# A table of crystals of space group P6/mmm with density and volume per atom

We ran PBE in VASP on 13 crystals of space group P6/mmm. What came out is the density and volume per atom you see in the table.

| crystal | density (g/cm³) | volume per atom (Å³) |
|---|---|---|
| GaPt2F | 12.8 | 15.5 |
| LuSi2Ge3 | 3.7 | 33.9 |
| TaH5 | 10.1 | 5.1 |
| BeCdCu3 | 5.6 | 18.5 |
| SiSn2 | 6.0 | 24.3 |
| GaSi3S2 | 2.5 | 23.7 |
| ZnCl4 | 1.4 | 49.6 |
| Zr4B | 3.9 | 31.7 |
| Be2CdS3 | 3.0 | 20.7 |
| SrAgI3 | 3.5 | 55.1 |
| Hf2W | 15.5 | 19.3 |
| Zn2BeTeS2 | 5.2 | 17.6 |
| KRu4 | 7.8 | 18.9 |

For the density, the two ends are Hf2W at 15.5 g/cm³ and ZnCl4 at 1.4 g/cm³. Put the density next to the volume per atom. Mostly, when one goes up, the other goes down. The trend isn't perfect. Compare LuSi2Ge3 with GaSi3S2. Density: 3.7 g/cm³ and 2.5 g/cm³. Volume per atom: 33.9 Å³ and 23.7 Å³. So LuSi2Ge3 has the higher density, but its volume per atom is larger. Look at the mean atomic masses. For LuSi2Ge3 it is 74.8 u. For GaSi3S2 it is 36.3 u. Density is mean atomic mass over volume per atom. So LuSi2Ge3 ends up denser, even with the larger volume per atom. Here's another one. Zr4B has the higher density, 3.9 g/cm³ against 3.0 g/cm³ for Be2CdS3. But its volume per atom is larger: 31.7 Å³ against 20.7 Å³. Why is Zr4B denser than Be2CdS3? Its volume per atom is larger, after all. The answer is mass. The mean atomic mass of Zr4B is 75.1 u, against 37.8 u for Be2CdS3. Density is mean atomic mass over volume per atom. So the heavier atoms win.